**Calculated outward shift of the neighbours, defect formation energy and maximum shift of a host atom of point defects in crystals that contain arsenic**

Calculations with MACE-MPA-0 in MACE 0.3.16 provided the outward shift of the neighbours, defect formation energy and maximum shift of a host atom of the 18 point defects in crystals that contain arsenic in the table.

| crystal | crystal structure | defect | mean outward shift of neighbours (Å) | defect formation energy (eV) | max. shift of a host atom (Å) |
|---|---|---|---|---|---|
| AlGa2In2As5 | R3m | Ga-on-In antisite (site 1 of 2), cell of 40 atoms | -0.1 | -0.316 | 0.15 |
| AlGaInAs3 | Pm | Al-on-Ga antisite (site 1 of 2), cell of 24 atoms | 0.0 | -0.251 | 0.02 |
| Cu4SbAs | P4mm | Cu vacancy (next to 1 As, 4 Cu and 4 Sb), cell of 23 atoms | 0.0 | 0.048 | 0.07 |
| Ga2In3AsP4 | R3m | As-on-P antisite (site 3 of 4), cell of 30 atoms | 0.1 | 0.112 | 0.09 |
| AlGa5As6 | R3 | Ga-on-Al antisite, cell of 48 atoms | 0.0 | 0.283 | 0.01 |
| Tl3AsSe3 | R3m | Tl vacancy, cell of 27 atoms | -0.1 | 0.712 | 0.25 |
| ZrAs | rock salt | Zr vacancy, cell of 31 atoms | -0.1 | 1.360 | 0.14 |
| GaIn4As5 | Imm2 | As-on-In antisite (site 2 of 2), cell of 30 atoms | 0.0 | 1.418 | 0.05 |
| Al4SbAs2P | R3m | Al-on-Sb antisite, cell of 32 atoms | -0.1 | 1.514 | 0.09 |
| AlAs | zinc blende | Al-on-As antisite, cell of 32 atoms | 0.1 | 1.537 | 0.10 |
| GaInSbAs | P3m1 | In vacancy, cell of 35 atoms | -0.3 | 1.673 | 0.32 |
| Ta2AsP | Imm2 | Ta vacancy (next to 4 As and 2 P), cell of 35 atoms | -0.1 | 1.993 | 0.11 |
| In4AsP3 | I-42m | As vacancy, cell of 31 atoms | -0.4 | 2.098 | 0.40 |
| Al2In3As3P2 | R3m | In-on-P antisite (next to 1 Al and 3 In), cell of 30 atoms | 0.2 | 2.228 | 0.24 |
| AlGa2As2P | Imm2 | P vacancy, cell of 29 atoms | -0.3 | 3.124 | 0.42 |
| Al5GaInAs7 | Cm | As vacancy (site 7 of 7), cell of 27 atoms | -0.4 | 3.478 | 0.48 |
| Al3As2P | Imm2 | Al vacancy (next to 3 As and 1 P), cell of 29 atoms | -0.3 | 3.623 | 0.47 |
| Al4Ga4As5P3 | Pm | Al vacancy (site 4 of 4), cell of 31 atoms | -0.1 | 3.776 | 0.36 |

In general, the defect formation energy is higher where the maximum shift of a host atom is larger. The Ga-on-In antisite in AlGa2In2As5 and the As-on-In antisite in GaIn4As5 do not follow this trend. The Ga-on-In antisite in AlGa2In2As5 has the larger maximum shift of a host atom (0.15 Å against 0.05 Å), but its defect formation energy is lower (-0.316 eV against 1.418 eV).

Of the crystals in the table, the Al vacancy in Al4Ga4As5P3 has the highest defect formation energy (3.776 eV) and the Ga-on-In antisite in AlGa2In2As5 the lowest defect formation energy (-0.316 eV). Averaged over the 8 crystals that contain phosphorus, the defect formation energy is 2.308 eV, while the other crystals give a mean of 0.994 eV. Defect energies are for the neutral charge state and for exchange of atoms with the elements in their pure form.